# Formation energies of crystals that contain copper

I ran r2SCAN calculations in VASP for 15 crystals that contain copper, and the table gives the resulting formation energies. The mean atomic mass was not a result of the calculations but followed from the formula.

```
crystal       structure  mean atomic mass (u)  formation energy (eV/atom)
Fe2NiCu4Pt         Amm2                    77                       -0.01
Cu2AuPdSn2       P4/nmm                   111                       -0.15
NaCu4Sb2           R-3m                    74                       -0.13
K2InCuCl6         Fm-3m                    47                       -1.56
RbCu4S3          P4/mmm                    54                       -0.54
CuMo               R-3m                    80                        0.38
InCuAg4Sn2           Pm                   106                        0.08
HfCdCu2O4          I4mm                    60                       -1.38
Li2InCu         Heusler                    48                       -0.14
CuAuSn8            C222                   121                        0.08
CuAg3Au8           C222                   164                        0.11
CoCuO2             R-3m                    39                       -1.14
Ta3Nb3Co4Cu2     I4/mmm                    99                        0.06
Cu2AgSn             R3m                    88                        0.12
Cu2HgSnSe2S2       Fmm2                    84                       -0.36
```

There was a general tendency for a higher mean atomic mass to go with a higher formation energy. One exception was Cu2AuPdSn2: its mean atomic mass was higher than that of CuMo (111 u against 80 u), yet its formation energy was lower (-0.15 eV/atom against 0.38 eV/atom).